The values below are calculated, not measured. They give the elastic constant C13 and transverse speed of sound of 15 crystals of three elements, from SevenNet-l3i5 runs in SevenNet.

| crystal | C13 (GPa) | transverse speed of sound (km/s) |
|---|---|---|
| InSbF6 (R-3) | 8 | 1.16 |
| Cs2AuF4 (I4/mmm) | 21 | 1.21 |
| Hg6Se5S (R3) | 31 | 1.26 |
| CdSiAs2 (I-42d) | 49 | 2.02 |
| LiTlAg2 (I4/mmm) | 49 | 1.13 |
| AlInS3 (P6_3/mmc) | 50 | 2.74 |
| CuAu5Sn6 (P-3m1) | 58 | 1.18 |
| ZnCuS2 (P3m1) | 59 | 2.13 |
| CuAu2Sn3 (R-3c) | 61 | 1.28 |
| Al3InO6 (R-3) | 63 | 4.61 |
| Zn3Cu2O5 (R3m) | 99 | 1.68 |
| Hf2Ti6C5 (R-3m) | 101 | 3.48 |
| HfVN2 (P4/mmm) | 180 | 2.88 |
| Co2RuMo (P4/mmm) | 227 | 2.90 |
| Ta3NbIr4 (I4/mmm) | 245 | 1.84 |

As a rule, the elastic constant C13 is higher where the transverse speed of sound is higher. The rule does not always hold. Compare Al3InO6 and Ta3NbIr4: transverse speed of sound 4.61 km/s and 1.84 km/s, elastic constant C13 63 GPa and 245 GPa. Here the crystal with the higher transverse speed of sound has the lower elastic constant C13, against the trend. The transverse speed of sound ranges from 1.13 km/s for LiTlAg2 to 4.61 km/s for Al3InO6. Group the crystals that contain gold. There are 3 of them, with a mean transverse speed of sound of 1.22 km/s. The others average 2.32 km/s.